# Calculated Young's modulus, elastic constant C13 and maximum zone-centre phonon frequency without LO shift of crystals of space group R3

The table below collects the Young's modulus, elastic constant C13 and maximum zone-centre phonon frequency without LO shift of 10 crystals of space group R3, all of them calculated with PET-MAD-S 1.6 in UPET.

| crystal | Young's modulus (GPa) | C13 (GPa) | max. phonon at Γ, no LO shift (cm⁻¹) |
|---|---|---|---|
| K3SI | 15.60 | 9.6 | 220.9 |
| ZrCdAu6Se6 | 38.72 | 18.7 | 238.1 |
| Ag3SI | 27.57 | 33.7 | 255.1 |
| Ag3SBr | 24.67 | 31.8 | 275.0 |
| Ag3SCl | 22.40 | 33.9 | 281.4 |
| Ga7As6P | 101.96 | 29.4 | 336.5 |
| Ru4SiSn3 | 170.38 | 89.5 | 348.8 |
| Ru4SiGe3 | 178.16 | 90.6 | 387.9 |
| Ru4Si3Ge | 181.62 | 98.5 | 399.6 |
| GeSn6C5 | 163.32 | 46.1 | 597.4 |

The highest elastic constant C13 in the table belongs to Ru4Si3Ge and the lowest to K3SI, the two values being 98.5 GPa and 9.6 GPa. The elastic constant C13 and the maximum zone-centre phonon frequency without LO shift tend to go together: where the elastic constant C13 is higher, the maximum zone-centre phonon frequency without LO shift is mostly higher as well. A departure from this tendency is seen for Ag3SI and Ga7As6P. Of the two, Ag3SI has the higher elastic constant C13, 33.7 GPa compared with 29.4 GPa, whereas its maximum zone-centre phonon frequency without LO shift, 255.1 cm⁻¹, is lower than the 336.5 cm⁻¹ of Ga7As6P. Moving down a group of the periodic table, with all else kept the same, the elastic constant C13 does not change in one direction: Ag3SCl 33.9 GPa, Ag3SBr 31.8 GPa, Ag3SI 33.7 GPa.